# Table of net spin moment per atom and work function for films that contain cobalt

Listed below are 9 films that contain cobalt with their net spin moment per atom and work function. These are calculated values, obtained with PBE in VASP 6.6.1.

| crystal | crystal structure | film | net moment per atom (μB) | work function (eV) |
|---|---|---|---|---|
| FeCo(010) | Cmmm | 6.1 Å | 2.258 | 4.851 |
| CoPt(11-20) | – | 8 Å, Co at the surface | 1.151 | 4.851 |
| Fe3Co2Pd(100) | Cmmm | 4.0 Å | 2.180 | 4.615 |
| Fe3CoPd(0001) | – | 8 Å, Pd at the surface | 2.056 | 4.399 |
| Al5CoNi4(110) | P4/m | 18.3 Å | 0.025 | 4.256 |
| Nb3Co8(100) | C2/m | 4.0 Å | 0.545 | 4.241 |
| Ti2MnCo(110) | P4/mmm | 4.2 Å | 0.372 | 4.055 |
| MnCoPb(11-20) | P6_3/mmc | 4.5 Å | 1.564 | 3.995 |
| Ti2Al3Co(010) | – | 12 Å, Co at the surface | 0.014 | 3.846 |

Crystals with a larger work function tend, on the whole, to have a larger net spin moment per atom as well. An exception can be seen in Al5CoNi4(110), whose work function (4.256 eV) is larger than that of MnCoPb(11-20) (3.995 eV), while its net spin moment per atom (0.025 μB) is smaller than that of MnCoPb(11-20) (1.564 μB). Of the crystals in the table, 3 contain iron. Their mean work function is 4.622 eV, while that of the others is 4.207 eV.